Overview of volume per atom and maximum zone-centre phonon frequency without LO shift in crystals of two elements

This table collects calculated volume per atom and maximum zone-centre phonon frequency without LO shift for 7 crystals of two elements. The calculations used PET-OMAD-S and were carried out in UPET.

| crystal | structure | volume per atom (Å³) | max. phonon at Γ, no LO shift (cm⁻¹) |
|---|---|---|---|
| CoN | zinc blende | 9.2 | 622.31 |
| Si3C | R3m | 14.5 | 720.54 |
| SiO2 | P4_12_12 | 14.9 | 1164.99 |
| Ge3C | Cm | 16.8 | 617.65 |
| LaPd5 | P6/mmm | 18.2 | 256.28 |
| InAu | P6/mmm | 22.3 | 167.70 |
| CdTe | rock salt | 26.9 | 83.60 |

At 26.9 Å³, the volume per atom of CdTe is the largest in the set. The volume per atom of CoN, 9.2 Å³, is the smallest. In general, a larger volume per atom goes with a lower maximum zone-centre phonon frequency without LO shift in this table. One exception is SiO2 compared with CoN. Its volume per atom of 14.9 Å³ exceeds the 9.2 Å³ of CoN, while its maximum zone-centre phonon frequency without LO shift of 1164.99 cm⁻¹ is higher than the 622.31 cm⁻¹ of CoN.